## Table of surface energy and mean nearest-neighbour distance for films that contain carbon

This table holds calculated surface energy and mean nearest-neighbour distance for 11 films that contain carbon. The method is SevenNet-0, the program SevenNet 0.13.0.

<table>
<tr><th>crystal</th><th>crystal structure</th><th>film</th><th>surface energy (J/m²)</th><th>mean nearest-neighbour distance (Å)</th></tr>
<tr><td>Nb2AlC(10-10)</td><td>P6_3/mmc</td><td>13.5 Å</td><td>2.65</td><td>2.33</td></tr>
<tr><td>ZrNbC2(11-20)</td><td>R-3m</td><td>8.0 Å</td><td>2.87</td><td>2.19</td></tr>
<tr><td>ZrNbCN(11-20)</td><td>R3m</td><td>4.8 Å</td><td>2.30</td><td>2.17</td></tr>
<tr><td>W2C(001)</td><td>Pbcn</td><td>5.2 Å</td><td>3.90</td><td>2.08</td></tr>
<tr><td>Si4Ge2SnC3(11-20)</td><td>R3m</td><td>7.0 Å</td><td>0.67</td><td>2.06</td></tr>
<tr><td>Ta2VC3(010)</td><td>Immm</td><td>4.4 Å</td><td>1.21</td><td>2.02</td></tr>
<tr><td>Ti2CN(010)</td><td>Pmmn</td><td>4.2 Å</td><td>1.57</td><td>2.01</td></tr>
<tr><td>NbVCN(11-20)</td><td>P3m1</td><td>5.8 Å</td><td>2.04</td><td>1.97</td></tr>
<tr><td>LuC2(100)</td><td>I4/mmm</td><td>5.3 Å</td><td>1.02</td><td>1.66</td></tr>
<tr><td>GeC5(11-20)</td><td>P3m1</td><td>4.1 Å</td><td>0.44</td><td>1.53</td></tr>
<tr><td>MgCO3(110)</td><td>Pnma</td><td>7.0 Å</td><td>0.64</td><td>1.44</td></tr>
</table>

The surface energy mostly rises with the mean nearest-neighbour distance: a larger mean nearest-neighbour distance tends to mean a higher surface energy. One exception is Si4Ge2SnC3(11-20). Its mean nearest-neighbour distance is larger than that of NbVCN(11-20), 2.06 Å against 1.97 Å, but its surface energy is lower, 0.67 J/m² against 2.04 J/m². Of all entries, W2C(001) has the highest surface energy (3.90 J/m²) and GeC5(11-20) the lowest (0.44 J/m²).